Films with (100) faces that contain platinum: calculated mean nearest-neighbour distance and surface energy

Listed below are 14 films with (100) faces that contain platinum together with their mean nearest-neighbour distance and surface energy, as calculated with PET-OMat-S in UPET 0.3.1.

```
crystal,crystal structure,film,mean nearest-neighbour distance (Å),surface energy (J/m²)
Ta8Pt(100),I4/mmm,14.4 Å,2.801,3.0
Ni3Pt2(100),C2/m,3.7 Å,2.516,2.1
ZrTiPt2Si2(100),Pmn2_1,5.8 Å,2.504,2.1
Al4Ni3Pt(100),Cmmm,11.6 Å,2.491,2.0
Al2GaPtRu2(100),Cmmm,6.4 Å,2.591,1.8
AlCu3Pt4(100),I4/mmm,7.9 Å,2.587,1.7
NiPtSi2(100),Pmn2_1,7.0 Å,2.316,1.5
PtSi(100),Pnma,14.0 Å,2.410,1.3
LaNiPtSi2(100),I4mm,8.3 Å,2.502,1.2
ZrPtGe2(100),Pmn2_1,4.1 Å,2.614,1.1
PdPtGe2(100),Pmn2_1,9.1 Å,2.489,1.0
ZnAl4Pt(100),I422,6.1 Å,2.542,0.9
Au5Pt(100),C2/m,21.2 Å,2.885,0.8
GaIn5Pt3(100),I-4m2,9.1 Å,2.703,0.7
```

Of the crystals in the table, Au5Pt(100) has the largest mean nearest-neighbour distance, at 2.885 Å, and NiPtSi2(100) the smallest, at 2.316 Å. The surface energy does not follow the mean nearest-neighbour distance in any recognisable way across this set. It is instructive to look at ZrTiPt2Si2(100) and PdPtGe2(100). Their mean nearest-neighbour distance hardly differs (2.504 Å, 2.489 Å), but the surface energy of ZrTiPt2Si2(100) is 2.1 J/m² and that of PdPtGe2(100) is 1.0 J/m².